# Results for crystals of three elements: volume per atom and density

The table below lists the volume per atom and density of 12 crystals of three elements, calculated with PBEsol in VASP. The mean atomic mass follows from the chemical formula, so it does not depend on the calculations.

```
crystal,structure,volume per atom (Å³),density (g/cm³),mean atomic mass (u)
Sc2AlP3,P-6m2,17.8,3.26,34.97
Ca4CdO5,Immm,13.5,4.35,35.27
InPO4,Cmcm,12.2,4.76,34.96
Zn5CdP4,P-42m,18.7,5.01,56.32
CdAg6Cl8,Fm-3m,21.5,5.38,69.55
Ga4SbAs3,Cmc2_1,24.1,5.40,78.18
VInO4,Cmmm,11.2,5.65,38.29
InAgSe2,I4_1/amd,21.7,7.27,95.16
Al5Ni2Ru3,P2/m,12.7,7.29,55.55
Ti6CuIr,Pm-3,15.1,7.47,67.87
CoNiP,P-62m,10.4,7.89,49.53
LiTiPd2,Heusler,14.1,7.90,66.91
```

A crystal with a larger volume per atom usually also has a higher mean atomic mass, with some exceptions. The trend does not hold for Sc2AlP3 and Al5Ni2Ru3. Although the volume per atom of Sc2AlP3 is larger, at 17.8 Å³ compared with 12.7 Å³, its mean atomic mass is lower: 34.97 u against 55.55 u. Although the volume per atom of CdAg6Cl8 (21.5 Å³) is close to that of InAgSe2 (21.7 Å³), their mean atomic mass differs clearly: 69.55 u against 95.16 u. Of the crystals in the table, 3 contain oxygen. Their mean volume per atom is 12.3 Å³, against 17.3 Å³ for the others.